For 10 films that contain potassium, the surface energy and minimum direct gap were calculated with r2SCAN in VASP 6.6.1 and are given in the table.

| crystal | crystal structure | film | surface energy (J/m²) | minimum direct gap (eV) |
|---|---|---|---|---|
| Cs3K2AgSb2(11-20) | R-3m | 9.3 Å | 0.33 | 0.54 |
| KMgBi(100) | P4/nmm | 7.3 Å | 0.45 | 0.74 |
| K2O(110) | antifluorite | 6.7 Å | 0.41 | 1.41 |
| K2PtBr6(111) | Fm-3m | 5.8 Å | 0.08 | 1.87 |
| KNaTe(001) | Pnma | 13.9 Å | 0.32 | 2.38 |
| KAgBr2(10-10) | P-3m1 | 11.0 Å | 0.16 | 2.76 |
| KLaTiO4(100) | P4/nmm | 9.5 Å | 0.94 | 3.01 |
| KYS2(11-20) | R-3m | 4.1 Å | 0.59 | 3.55 |
| KHF2(100) | I4/mcm | 11.2 Å | 0.29 | 7.81 |
| K2SiF6(110) | Fm-3m | 5.7 Å | 0.22 | 7.94 |

KLaTiO4(100) has the highest surface energy in the set, 0.94 J/m², while K2PtBr6(111) has the lowest surface energy, 0.08 J/m². The minimum direct gap and the surface energy appear unrelated across these crystals.